None of the values below were measured. The density and volume per atom of these 14 crystals that contain nickel were calculated with HSEsol in the unnamed code.

| crystal | structure | density (g/cm³) | volume per atom (Å³) |
|---|---|---|---|
| BaZn2Ni | R3m | 6.12 | 22.16 |
| BaNiIr2 | R3m | 11.10 | 21.70 |
| BaNiCu2 | R3m | 6.66 | 20.13 |
| InNiSn | half-Heusler | 8.59 | 18.83 |
| Ta6AlNi | Pm-3 | 14.79 | 16.44 |
| NiPd2Sn | P4/mmm | 11.22 | 14.44 |
| NiGe | Pnma | 8.52 | 12.79 |
| Al3NiCuIr | P4mm | 8.77 | 12.48 |
| NiIrSi2 | Pmm2 | 10.49 | 12.15 |
| AlNi | CsCl type | 6.17 | 11.52 |
| In2Ni6C | Fm-3m | 9.57 | 11.44 |
| Ni3Mo | Pmmn | 10.15 | 11.13 |
| Al2Ni5Cu | I4/mmm | 7.90 | 10.79 |
| Ca2Ni2O5 | P4/mmm | 4.83 | 10.60 |

Looking at volume per atom alone, BaZn2Ni leads with 22.16 Å³, and Ca2Ni2O5 trails with 10.60 Å³. Whatever connection there may be between density and volume per atom, it does not show up in these numbers.

A crystal's density follows from two numbers: the mean atomic mass and the volume per atom. Dividing the first, in u, by the second, in Å³, and multiplying by 1.6605 yields g/cm³. InNiSn and NiGe have nearly the same density, 8.59 g/cm³ and 8.52 g/cm³, but clearly different volumes per atom: 18.83 Å³ and 12.79 Å³. Among the 3 crystals that contain barium, the mean volume per atom is 21.33 Å³. For all the others it is 12.96 Å³.